We calculated the minimum direct gaps of 10 crystals that contain arsenic using PBEsol+D3 as implemented in SIESTA 5.4.2, and the results are collected in the following table. Prior to these calculations, all structures were relaxed with PBEsol. The column of mean atomic masses is derived from the formulas and is not a result of the calculations.

```
crystal       structure  mean atomic mass (u)  minimum direct gap (eV)
Al3Ga2SbAs4         R3m                 64.18                     0.26
Ga5InAs6             R3                 76.08                     0.27
Al3In2SbAs4         R3m                 73.20                     0.45
AlGa3SbAs3           Cm                 72.83                     0.45
AlGaAg2As2I2         C2                 89.51                     0.73
Ga5As3P2            R3m                 63.53                     0.99
AlGa2As2P          P3m1                 57.87                     1.16
Ga2AsP            P-4m2                 61.34                     1.23
Al5As4P              Cm                 46.56                     1.86
Al5As3P2            R3m                 42.16                     2.11
```

The largest minimum direct gap in the table is found for Al5As3P2, at 2.11 eV, and the smallest for Al3Ga2SbAs4, at 0.26 eV. A smaller minimum direct gap is mostly found in crystals whose mean atomic mass is higher. Not all pairs follow the trend. For AlGaAg2As2I2, the mean atomic mass is higher than for Al3Ga2SbAs4 (89.51 u against 64.18 u), while the minimum direct gap of AlGaAg2As2I2 (0.73 eV) is larger than that of Al3Ga2SbAs4 (0.26 eV). A mean minimum direct gap of 1.47 eV is found for the 5 crystals that contain phosphorus, against 0.43 eV for the remaining crystals. Calculations of this kind do not show whether all of these crystals can be made, and some of them exist only on paper.